The table below gives the elastic constant C11, Young's modulus and elastic constant C12 for 10 crystals that contain lead. All numbers come from SevenNet-l3i5 calculations run in SevenNet 0.13.0.

```
crystal                     C11 (GPa)  Young's modulus (GPa)  C12 (GPa)
RbPbBr3 (cubic perovskite)      43.39                  19.09          7
GePb (wurtzite)                 39.66                  11.91         30
MgBePb2As4 (I-4)                60.09                  33.38         42
Mn2Cu2PbAs (P4mm)              110.84                  72.26         47
SiGePbC (R3m)                  193.38                  51.37         69
MgCdPb2N4 (I-4)                123.84                  89.11         88
TaPbNO2 (P4/mmm)               373.11                 260.70        105
ZrAl2PbO6 (P-3m1)              168.51                 132.17        108
IrPb (P6/mmm)                  195.84                  79.11        111
Ir6GePb (P-6m2)                201.90                  50.54        130
```

Among these crystals, the Young's modulus is highest for TaPbNO2, with 260.70 GPa. It is lowest for GePb, with 11.91 GPa. In most cases, a higher elastic constant C11 goes with a higher Young's modulus. The trend does not hold for Ir6GePb and MgCdPb2N4. Ir6GePb has an elastic constant C11 of 201.90 GPa, while MgCdPb2N4 has 123.84 GPa. However, Ir6GePb has a Young's modulus of 50.54 GPa, which is lower than the 89.11 GPa of MgCdPb2N4.